# Table of change in volume per atom and maximum gap near the Fermi level for point defects in crystals that contain sulfur

The values below are change in volume per atom and maximum gap near the Fermi level of 11 point defects in crystals that contain sulfur, computed with PBEsol as implemented in the unnamed code.

```
crystal    crystal structure                      defect  change in volume (%)  max. gap near the Fermi level (eV)
In2S3                   R-3c  Ge-doped, cell of 30 atoms                   3.0                               0.420
InAgS2                Pna2_1  Br-doped, cell of 32 atoms                   2.5                               0.321
Cd4Te2SeS                 Pm  Sb-doped, cell of 32 atoms                   1.7                               0.271
CdS                rock salt                    12.5% Lu                   1.6                               0.286
CsAg3S2                 C2/m                    12.5% Cl                   1.1                               0.395
MgZn4Se4S                R3m  Li-doped, cell of 30 atoms                   0.3                               1.604
Cd8Se3S5                P3m1                    4.17% Al                  -0.2                               0.392
GeS2                    Fdd2   B-doped, cell of 36 atoms                  -1.2                               2.090
BaLaAlS4              P2_1/m  Si-doped, cell of 28 atoms                  -1.2                               1.524
RbLaS2                  R-3m   Y-doped, cell of 28 atoms                  -1.6                               2.466
ZnS                      R3m                        5% C                  -2.2                               1.910
```

Where the maximum gap near the Fermi level is larger, the change in volume per atom is usually smaller. The tendency does not hold for Ge-doped In2S3 and CdS with 12.5% Lu. With 0.420 eV against 0.286 eV, Ge-doped In2S3 leads in maximum gap near the Fermi level, while its change in volume per atom of 3.0 % is larger than the 1.6 % of CdS with 12.5% Lu. The maximum gap near the Fermi level ranges from 0.271 eV for Sb-doped Cd4Te2SeS to 2.466 eV for Y-doped RbLaS2.